Computed density and volume per atom for crystals that contain nickel

Calculations with PBEsol+D4, run in GPAW, provide the density and volume per atom of the 10 crystals that contain nickel below. The mean atomic mass listed here derives from the formula and needs no calculation.

```
crystal   structure  density (g/cm³)  volume per atom (Å³)  mean atomic mass (u)
NiSi2      fluorite             4.92                  12.9                 38.29
AlNi      CsCl type             6.14                  11.6                 42.84
TiNi      CsCl type             6.82                  13.0                 53.28
NiO       rock salt             7.07                   8.8                 37.35
AlNi3         Fm-3m             7.74                  10.9                 50.77
Ni3Si    Cu3Au type             8.21                  10.3                 51.04
ZnNi      CsCl type             9.34                  11.0                 62.04
Ni3Pt    Cu3Au type            13.27                  11.6                 92.79
NiPt         P4/mmm            16.55                  12.7                126.89
NiPt3    Cu3Au type            19.32                  13.8                160.98
```

No crystal here exceeds NiPt3 in density (19.32 g/cm³), and none falls below NiSi2 (4.92 g/cm³). The density and the mean atomic mass mostly rise together: a higher density usually comes with a higher mean atomic mass. NiO runs against this trend. Its density is higher than that of AlNi (7.07 g/cm³ against 6.14 g/cm³), yet its mean atomic mass is lower (37.35 u against 42.84 u). Although the atoms of AlNi are heavier, AlNi is the less dense of the two, because its atoms take up more room: 11.6 Å³ per atom against 8.8 Å³ for NiO. The mean density is 16.38 g/cm³ for the 3 crystals that contain platinum and 7.18 g/cm³ for all other entries.